Maximum gap near the Fermi level and maximum atomic spin moment of point defects in crystals that contain oxygen

We consider 18 point defects in crystals that contain oxygen. Their maximum gap near the Fermi level and maximum atomic spin moment were calculated at the PBEsol level with GPAW and are listed in the table. The calculations start from structures that had been relaxed with PBE.

```json
[
  {"crystal": "LiTaO3", "crystal structure": "R3c", "defect": "25% Hf", "max. gap near the Fermi level (eV)": 3.70, "max. spin moment of an atom (μB)": 0.131},
  {"crystal": "TiO2", "crystal structure": "C2", "defect": "25% Al", "max. gap near the Fermi level (eV)": 3.21, "max. spin moment of an atom (μB)": 0.272},
  {"crystal": "HfSiO4", "crystal structure": "F-43m", "defect": "Ga-doped, cell of 24 atoms", "max. gap near the Fermi level (eV)": 4.69, "max. spin moment of an atom (μB)": 0.072},
  {"crystal": "SnSiO4", "crystal structure": "P2_1", "defect": "P-doped, cell of 24 atoms", "max. gap near the Fermi level (eV)": 1.11, "max. spin moment of an atom (μB)": 0.317},
  {"crystal": "AlGa3O6", "crystal structure": "R3", "defect": "16.7% N", "max. gap near the Fermi level (eV)": 1.43, "max. spin moment of an atom (μB)": 0.282},
  {"crystal": "Cs2SrV4O12", "crystal structure": "P4/mmm", "defect": "8.33% F", "max. gap near the Fermi level (eV)": 2.13, "max. spin moment of an atom (μB)": 0.366},
  {"crystal": "Mg2NbAlO6", "crystal structure": "R3", "defect": "25% Au", "max. gap near the Fermi level (eV)": 1.92, "max. spin moment of an atom (μB)": 0.449},
  {"crystal": "ZrHfSi2O8", "crystal structure": "I-4m2", "defect": "Si vacancy (site 2 of 2), cell of 35 atoms", "max. gap near the Fermi level (eV)": 3.65, "max. spin moment of an atom (μB)": 0.507},
  {"crystal": "ScAlO3", "crystal structure": "Cm", "defect": "16.7% Ti", "max. gap near the Fermi level (eV)": 2.85, "max. spin moment of an atom (μB)": 0.535},
  {"crystal": "TaAsO5", "crystal structure": "P4/nmm", "defect": "O vacancy (next to 2 Ta), cell of 27 atoms", "max. gap near the Fermi level (eV)": 2.33, "max. spin moment of an atom (μB)": 0.612},
  {"crystal": "YAl3O6", "crystal structure": "C2/m", "defect": "Al vacancy (5-fold site), cell of 29 atoms", "max. gap near the Fermi level (eV)": 3.53, "max. spin moment of an atom (μB)": 0.637},
  {"crystal": "TaNbO5", "crystal structure": "P2_1/m", "defect": "Ta vacancy, cell of 27 atoms", "max. gap near the Fermi level (eV)": 1.43, "max. spin moment of an atom (μB)": 0.610},
  {"crystal": "Li2TaNbO6", "crystal structure": "R3", "defect": "Ta vacancy, cell of 39 atoms", "max. gap near the Fermi level (eV)": 2.18, "max. spin moment of an atom (μB)": 0.599},
  {"crystal": "LuYTa2O8", "crystal structure": "P2", "defect": "Li interstitial, cell of 25 atoms", "max. gap near the Fermi level (eV)": 4.12, "max. spin moment of an atom (μB)": 0.343},
  {"crystal": "RbClO3", "crystal structure": "R3m", "defect": "25% Sr", "max. gap near the Fermi level (eV)": 3.93, "max. spin moment of an atom (μB)": 0.077},
  {"crystal": "TiSi2O6", "crystal structure": "C2", "defect": "16.7% P", "max. gap near the Fermi level (eV)": 0.94, "max. spin moment of an atom (μB)": 0.297},
  {"crystal": "Al2O3", "crystal structure": "R-3c", "defect": "W-doped, cell of 40 atoms", "max. gap near the Fermi level (eV)": 3.56, "max. spin moment of an atom (μB)": 2.038},
  {"crystal": "BaTiO3", "crystal structure": "P4mm", "defect": "Ti interstitial, −1% biaxial strain in the (001) plane, cell of 41 atoms", "max. gap near the Fermi level (eV)": 2.00, "max. spin moment of an atom (μB)": 0.937}
]
```

The maximum gap near the Fermi level does not follow the maximum atomic spin moment in any evident way here. Among these crystals, Ga-doped HfSiO4 has the largest maximum gap near the Fermi level, 4.69 eV, and TiSi2O6 with 16.7% P the smallest, 0.94 eV.